**Mean nearest-neighbour distance, density and minimum direct gap of crystals of two elements**

For each of 10 crystals of two elements the table gives mean nearest-neighbour distance, density and minimum direct gap from rev-vdW-DF2 calculations run in VASP.

```
crystal	structure	mean nearest-neighbour distance (Å)	density (g/cm³)	minimum direct gap (eV)
InCl3	P2_1/c	2.376	3.24	2.8
GeS	P3m1	2.447	3.72	1.4
ZrS2	R-3m	2.566	3.74	1.5
InCl	I4/mmm	2.890	3.74	1.6
In2Te5	Cmc2_1	2.845	5.92	0.8
AgCl	Cmcm	2.729	5.94	1.9
SnO	Pbcm	2.157	6.16	1.9
WO3	ReO3 type	1.912	6.89	1.5
TlBr	CsCl type	3.438	7.54	1.8
TlF	Pbcm	2.475	8.61	2.9
```

The mean nearest-neighbour distance ranges from 1.912 Å for WO3 to 3.438 Å for TlBr. No pattern connecting mean nearest-neighbour distance and minimum direct gap emerges from this table. For GeS, the mean nearest-neighbour distance is 2.447 Å and the minimum direct gap is 1.4 eV. For TlF, they are 2.475 Å and 2.9 eV. The mean nearest-neighbour distances nearly agree, while the minimum direct gaps do not.